For 12 crystals of space group P3m1 that contain phosphorus, the mean nearest-neighbour distance, density of states near the Fermi level and maximum zone-centre phonon frequency without LO shift were calculated with PBE in VASP. The values are given below.

```
crystal    mean nearest-neighbour distance (Å)  DOS within 0.2 eV of the Fermi level (states/eV per atom)  max. phonon at Γ, no LO shift (cm⁻¹)
B4AsPN2                                 1.7161                                                       0.06                                 961.8
Al3GaPN3                                1.9782                                                       0.06                                 716.6
Al2Ga2PN3                               1.9988                                                       0.05                                 690.2
InBP2                                   2.1407                                                       0.11                                 691.7
Al4SbPN2                                2.1407                                                       0.21                                 739.2
Ga3AsPN                                 2.2073                                                       0.09                                 542.8
ZnSiP2                                  2.2667                                                       0.21                                 493.4
In2PN                                   2.2961                                                       0.12                                 467.3
Ga2BSbP2                                2.3152                                                       0.14                                 545.0
CoCuSbP                                 2.3761                                                       0.53                                 289.0
ZnInNiP                                 2.3837                                                       0.40                                 318.4
AlSb2AsP2                               2.5262                                                       0.09                                 481.1
```

The maximum zone-centre phonon frequency without LO shift of B4AsPN2, 961.8 cm⁻¹, is the highest maximum zone-centre phonon frequency without LO shift in the table. At the other end stands CoCuSbP with 289.0 cm⁻¹. Crystals with a higher maximum zone-centre phonon frequency without LO shift mostly have a smaller mean nearest-neighbour distance. An exception is Ga2BSbP2: its maximum zone-centre phonon frequency without LO shift is higher than that of ZnSiP2 (545.0 cm⁻¹ against 493.4 cm⁻¹), yet its mean nearest-neighbour distance is larger (2.3152 Å against 2.2667 Å). It is not shown by these calculations that all of the crystals can be made. Some exist only on paper.